The density of states near the Fermi level and lattice parameter a shown in the table for 8 crystals of space group P-6m2 that contain sulfur are not measured but computed, using r2SCAN+rVV10 as implemented in VASP.

| crystal | DOS within 0.2 eV of the Fermi level (states/eV per atom) | a (Å) |
|---|---|---|
| NbTeS | 1.105 | 3.4849 |
| TaTeS | 1.007 | 3.4776 |
| ReTeS | 0.807 | 3.3691 |
| NbWS4 | 0.419 | 3.2556 |
| TaWS4 | 0.373 | 3.2473 |
| TaMoS4 | 0.373 | 3.2537 |
| TaInS2 | 0.313 | 3.2997 |
| VWS4 | 0.123 | 3.1717 |

The lattice parameter a ranges from 3.1717 Å for VWS4 up to 3.4849 Å for NbTeS, so these two crystals mark the smallest and the largest lattice parameter a in the table. If we order the crystals by lattice parameter a, we see that those with a larger lattice parameter a mostly also have a higher density of states near the Fermi level, though not in every case. A counterexample is provided by TaInS2, whose lattice parameter a of 3.2997 Å is larger than the 3.2473 Å of TaWS4, while its density of states near the Fermi level (0.313 states/eV per atom) is nevertheless lower than the 0.373 states/eV per atom of TaWS4. Going down a group for one element, as in VWS4 3.1717 Å, NbWS4 3.2556 Å, TaWS4 3.2473 Å, does not produce a steady trend in the lattice parameter a.